Below are calculated values of band gaps for 7 crystals of space group I-4m2. The calculations used PBEsol in GPAW with local orbitals. Structures were relaxed beforehand with r2SCAN. The mean atomic mass is not a calculated result. It follows from the formula.

| crystal | mean atomic mass (u) | band gap (eV) |
|---|---|---|
| Ga2InBi2As | 124.52 | 0.00 |
| Sc2GeTe4 | 96.13 | 0.27 |
| GaSb | 95.74 | 0.00 |
| In3As2P | 87.55 | 0.00 |
| ZrHfS4 | 66.33 | 0.25 |
| Ga2InAsP2 | 65.19 | 0.72 |
| ScTaO4 | 48.32 | 2.48 |

Where the mean atomic mass is higher, the band gap is mostly smaller. Compare Sc2GeTe4 with In3As2P. The mean atomic mass of Sc2GeTe4 is higher, at 96.13 u versus 87.55 u. Its band gap, at 0.27 eV versus 0.00 eV, is larger all the same.